The rows hold 12 point defects in crystals that contain nickel. Their change in volume per atom, maximum atomic spin moment and density of states near the Fermi level are calculated values, obtained with PBE in VASP.

```
crystal      crystal structure                                                                defect  change in volume (%)  max. spin moment of an atom (μB)  DOS within 0.4 eV of the Fermi level (states/eV per atom)
Fe2Co3Ni3                 Pmmm                                                              16.7% Mn                 1.364                             3.013                                                       0.98
Fe7Co4Ni3               P4/mmm                                                              14.3% Mn                 1.307                             3.308                                                       0.96
FeNiPt2                 P4/mmm                                                                25% Al                 0.839                             2.970                                                       0.99
Ni                      I4/mmm                      3.7% Zn, +1.5% biaxial strain in the (001) plane                 0.560                             0.661                                                       1.51
FeNi3               Cu3Au type                                                              12.5% Zn                 0.413                             2.914                                                       0.84
Fe3CoNi3Pt5               P2/m                                                              16.7% Al                 0.107                             3.139                                                       0.84
MnNiGe                P6_3/mmc                        25% Al, −2% biaxial strain in the (0001) plane                −0.004                             2.916                                                       0.66
LaNi2P2                 I4/mmm                                            Co-doped, cell of 25 atoms                −0.023                             0.368                                                       0.52
Ni3Si               Cu3Au type                                                              8.33% Co                −0.131                             0.510                                                       0.63
Co2NiSiGe                P-6m2  Cu-doped, +1.5% biaxial strain in the (0001) plane, cell of 30 atoms                −0.151                             0.598                                                       0.88
AlNi                    P4/mmm                       12.5% Fe, −1% biaxial strain in the (001) plane                −0.535                             0.916                                                       0.49
LaNi5                   P6/mmm                                                                 25% Y                −1.285                             0.361                                                       1.11
```

The largest maximum atomic spin moment belongs to Fe7Co4Ni3 with 14.3% Mn (3.308 μB), and the smallest maximum atomic spin moment to LaNi5 with 25% Y (0.361 μB). Crystals with a larger change in volume per atom tend to have a larger maximum atomic spin moment.

Compare Ni with 3.7% Zn with MnNiGe with 25% Al. The change in volume per atom is 0.560 % for Ni with 3.7% Zn and −0.004 % for MnNiGe with 25% Al. The maximum atomic spin moment is 0.661 μB and 2.916 μB. So Ni with 3.7% Zn has the larger change in volume per atom and yet the smaller maximum atomic spin moment. Averaged over the 5 crystals that contain iron, the maximum atomic spin moment is 3.069 μB. Over all other crystals it is 0.904 μB.